The table gives the maximum atomic spin moments calculated for 9 crystals of space group P2_1/c that contain oxygen. The calculations were performed with Quantum ESPRESSO 7.5 at the PBEsol level. The mean atomic mass in the table is not a result of the calculations but follows directly from the chemical formula.

| crystal | max. spin moment of an atom (μB) | mean atomic mass (u) |
|---|---|---|
| VO2 | 0.81 | 27.65 |
| Ni3P2O8 | 1.59 | 28.16 |
| VOF | 1.56 | 28.65 |
| HfVO4 | 0.79 | 48.90 |
| Ni2P2O7 | 1.60 | 26.48 |
| MnHO2 | 3.24 | 21.99 |
| TiRuO4 | 0.25 | 35.49 |
| NbRuO4 | 0.22 | 43.00 |
| TiNbO4 | 0.05 | 34.13 |

A tendency for the mean atomic mass to be lower in crystals whose maximum atomic spin moment is larger can be seen in the table. An exception is found for HfVO4 and TiNbO4. The maximum atomic spin moment of HfVO4 is larger (0.79 μB against 0.05 μB), yet its mean atomic mass is higher (48.90 u against 34.13 u). Of all entries, MnHO2 shows the largest maximum atomic spin moment (3.24 μB) and TiNbO4 the smallest (0.05 μB).